Each row of the table corresponds to one of 6 films with (100) faces that contain tellurium and gives its band gap, ionisation energy and electron affinity. The values were calculated with WC using GPAW. The calculations start from crystal structures that had previously been relaxed with r2SCAN.

| crystal | crystal structure | film | band gap (eV) | ionisation energy (eV) | electron affinity (eV) |
|---|---|---|---|---|---|
| MgZn2Te3(100) | Imm2 | 10.9 Å | 1.9 | 5.4 | 3.447 |
| MgHg2Te3(100) | I-4m2 | 6.9 Å | 1.1 | 5.1 | 3.999 |
| Cd3TeSeS(100) | Imm2 | 4.4 Å | 1.6 | 5.4 | 3.779 |
| Cd2TeSe(100) | P4/nmm | 8.3 Å | 1.0 | 4.9 | 3.876 |
| Zn4TeSe2S(100) | I-42m | 14.2 Å | 0.7 | 4.7 | 3.953 |
| Pb4Te3S(100) | C2/m | 21.8 Å | 0.7 | 5.1 | 4.386 |

A higher ionisation energy mostly goes together with a larger band gap in this set, with some exceptions. An example that runs the other way is Pb4Te3S(100), whose ionisation energy of 5.1 eV is higher than the 4.9 eV of Cd2TeSe(100), while its band gap, 0.7 eV, is smaller than the 1.0 eV found for Cd2TeSe(100).